Table of maximum atomic spin moment and maximum gap near the Fermi level for point defects in crystals that contain oxygen

For 6 point defects in crystals that contain oxygen I calculated the maximum atomic spin moment and maximum gap near the Fermi level with PBE, using GPAW with local orbitals. The results are in the table below.

```
crystal    crystal structure                                                            defect  max. spin moment of an atom (μB)  max. gap near the Fermi level (eV)
Zr2SiGeO8               Cmm2                        Zr vacancy (site 2 of 2), cell of 23 atoms                              0.35                               2.027
ScZnInO4                Imma                                      In vacancy, cell of 27 atoms                              0.26                               2.144
MgZnGeO4          I2_12_12_1                                      Ge vacancy, cell of 27 atoms                              0.48                               1.649
TiSiO4                    C2                                                           4.17% F                              0.14                               3.658
ScSbO4                  Cmmm                                        Mn-doped, cell of 24 atoms                              3.52                               0.230
SiO2                  rutile  P-doped, +1% biaxial strain in the (001) plane, cell of 24 atoms                              0.34                               1.199
```

On the whole, maximum atomic spin moment falls as maximum gap near the Fermi level rises in this table, with some exceptions. The Zr vacancy in Zr2SiGeO8 does not fit the trend. Compared with P-doped SiO2, its maximum gap near the Fermi level is larger (2.027 eV against 1.199 eV), while its maximum atomic spin moment is larger (0.35 μB against 0.34 μB). Maximum atomic spin moment ranges from 0.14 μB for TiSiO4 with 4.17% F up to 3.52 μB for Mn-doped ScSbO4.